For 16 crystals of space group I-4m2 I have computed the elastic constant C13 and bulk modulus with PET-OMAD-S, using UPET 0.3.1. The results are collected in the table below.

| crystal | C13 (GPa) | bulk modulus (GPa) |
|---|---|---|
| Al3AsN2 | 116.5 | 136.01 |
| Zn2CdSe2S | 52.5 | 62.32 |
| In3SbAs2 | 38.8 | 48.04 |
| Al3Ga2In2Sb7 | 35.5 | 46.27 |
| Si9Sn | 60.3 | 80.45 |
| Mg5Se2S3 | 45.9 | 51.61 |
| BaSrSi4 | 25.4 | 50.58 |
| HfPdRuSi2 | 121.9 | 187.62 |
| AlGa4P5 | 59.4 | 79.13 |
| ScSnSe2I | 28.9 | 40.17 |
| Cd4HgS5 | 54.0 | 59.92 |
| Mg5TeSe4 | 38.0 | 43.32 |
| HfTaNb2C4 | 117.0 | 272.65 |
| GaIn4Sb5 | 34.9 | 41.84 |
| Cd4HgSeS4 | 52.4 | 58.11 |
| GaIn4SbAs4 | 42.0 | 52.23 |

Looking down the table, I see that the crystals with a higher elastic constant C13 mostly show a higher bulk modulus too. I note an exception in Mg5TeSe4 and BaSrSi4. Although Mg5TeSe4 has a higher elastic constant C13 (38.0 GPa) than BaSrSi4 (25.4 GPa), its bulk modulus of 43.32 GPa is lower than the 50.58 GPa found for BaSrSi4.

The elastic constant C13 ranges from 25.4 GPa for BaSrSi4 to 121.9 GPa for HfPdRuSi2. Although the elastic constant C13 of Al3AsN2 (116.5 GPa) is close to that of HfTaNb2C4 (117.0 GPa), their bulk moduli differ markedly, at 136.01 GPa and 272.65 GPa.